Crystals that contain oxygen and their density and longitudinal speed of sound

Each row is one of 15 crystals that contain oxygen, and the columns give its density and longitudinal speed of sound as calculated with PBEsol using the unnamed plane-wave code.

| crystal | structure | density (g/cm³) | longitudinal speed of sound (km/s) |
|---|---|---|---|
| ZnAu2O4 | I4_1/amd | 8.8 | 3.61 |
| Bi2SeO6 | Ccce | 7.9 | 4.66 |
| LaBi2ClO4 | P4/mmm | 7.8 | 3.74 |
| YBi2ClO4 | P4/mmm | 7.7 | 4.11 |
| TiZn2PbO6 | R3 | 7.2 | 5.92 |
| PbSb2O6 | R3 | 6.8 | 3.65 |
| SrTi2PbO6 | Pmm2 | 6.7 | 5.72 |
| BaZnO2 | Cmcm | 6.4 | 5.05 |
| Ba2Sn3O8 | C2/m | 6.0 | 5.00 |
| Sr4MnCuO6 | C2/m | 5.5 | 5.42 |
| TaNbAl2O8 | Cm | 5.4 | 7.43 |
| MgZn4O5 | Imm2 | 5.2 | 6.13 |
| Y2Ge2O7 | C2/m | 4.7 | 6.38 |
| Ca2Ti2O5 | P4/mmm | 4.0 | 7.90 |
| Ca6SiGeO2 | P4/mmm | 3.1 | 6.67 |

Ca2Ti2O5 has the highest longitudinal speed of sound, 7.90 km/s, and ZnAu2O4 the lowest, 3.61 km/s. In most cases a crystal with a higher density than another has a lower longitudinal speed of sound. Not every pair follows this. For TiZn2PbO6 and Ba2Sn3O8 the density is 7.2 g/cm³ and 6.0 g/cm³, and the longitudinal speed of sound is 5.92 km/s and 5.00 km/s, so TiZn2PbO6 has the higher density but the higher longitudinal speed of sound. Likewise, Bi2SeO6 has a higher density than PbSb2O6 (7.9 g/cm³ and 6.8 g/cm³), while its longitudinal speed of sound is higher (4.66 km/s and 3.65 km/s). Compare Sr4MnCuO6 and TaNbAl2O8: the density is almost equal (5.5 g/cm³ against 5.4 g/cm³), while the longitudinal speed of sound is 5.42 km/s against 7.43 km/s. Averaged over the 3 crystals that contain bismuth, the longitudinal speed of sound is 4.17 km/s. The remaining crystals average 5.74 km/s. Not all of these crystals may be possible to make, and calculations of this kind cannot decide that. Some exist only on paper.